# Band gaps across crystals that contain nitrogen

This entry collects band gaps of 10 crystals that contain nitrogen. We calculated everything with PBEsol, using VASP. The column for mean atomic mass is just taken from the formula, no calculation involved.

```json
[
  {"crystal": "AlN", "structure": "I4mm", "mean atomic mass (u)": 20, "band gap (eV)": 4.5},
  {"crystal": "AlN", "structure": "R-3m", "mean atomic mass (u)": 20, "band gap (eV)": 4.0},
  {"crystal": "BN", "structure": "Fmm2", "mean atomic mass (u)": 12, "band gap (eV)": 3.8},
  {"crystal": "GaN", "structure": "zinc blende", "mean atomic mass (u)": 42, "band gap (eV)": 1.7},
  {"crystal": "Ta3N5", "structure": "Cmcm", "mean atomic mass (u)": 77, "band gap (eV)": 1.2},
  {"crystal": "Zr3N2", "structure": "R-3c", "mean atomic mass (u)": 60, "band gap (eV)": 0.0},
  {"crystal": "Rh3SbN4", "structure": "P-43m", "mean atomic mass (u)": 61, "band gap (eV)": 0.0},
  {"crystal": "Ge16N", "structure": "P1", "mean atomic mass (u)": 69, "band gap (eV)": 0.0},
  {"crystal": "TaN", "structure": "P-62m", "mean atomic mass (u)": 97, "band gap (eV)": 0.0},
  {"crystal": "TaN", "structure": "P6/mmm", "mean atomic mass (u)": 97, "band gap (eV)": 0.0}
]
```

Band gap and mean atomic mass tend to move in opposite directions here: where the band gap is larger, the mean atomic mass is mostly lower. Not every pair follows it. For Ta3N5 the band gap is 1.2 eV and for Zr3N2 it is 0.0 eV, but the mean atomic mass of Ta3N5 (77 u) is higher than that of Zr3N2 (60 u).

Expect the PBEsol band gaps to be smaller than measured ones, as they usually are.